Calculated width of the top valence band and c/a ratio of crystals of two elements

For this part of the work we calculated the width of the top valence band and c/a ratio of 17 crystals of two elements, using PBE+D3(BJ) as implemented in the unnamed plane-wave code, and the results are collected in the table below.

| crystal | structure | top valence band width (eV) | c/a |
|---|---|---|---|
| BN | P6_3/mmc | 3.21 | 2.640 |
| GaSe | P6_3/mmc | 2.25 | 4.235 |
| Rb2O | P-3m1 | 0.37 | 1.389 |
| MoS2 | P6_3/mmc | 1.69 | 3.839 |
| CrI3 | BiI3 type | 0.73 | 2.857 |
| CdI2 | CdI2 type | 1.18 | 1.609 |
| MgI2 | CdI2 type | 1.30 | 1.656 |
| Bi2Se3 | tetradymite | 1.43 | 6.864 |
| SnS2 | CdI2 type | 1.57 | 1.583 |
| CeO2 | CdI2 type | 0.51 | 1.256 |
| InSe | P6_3/mmc | 1.71 | 4.158 |
| PbI2 | 2H-MoS2 type | 0.64 | 3.376 |
| Li2O | P-3m1 | 1.37 | 1.133 |
| MoTe2 | 2H-MoS2 type | 1.03 | 3.917 |
| ZrS2 | CdI2 type | 2.07 | 1.574 |
| MoTe2 | P6_3/mmc | 1.03 | 3.917 |
| SnSe2 | CdI2 type | 1.99 | 1.563 |

We see no clear relation between the width of the top valence band and the c/a ratio in this table. Taking the mean c/a ratio separately, we obtain 1.259 for the 3 crystals that contain oxygen and 3.128 for all others. Among these crystals, Bi2Se3 has the largest c/a ratio, at 6.864, while Li2O has the smallest, at 1.133.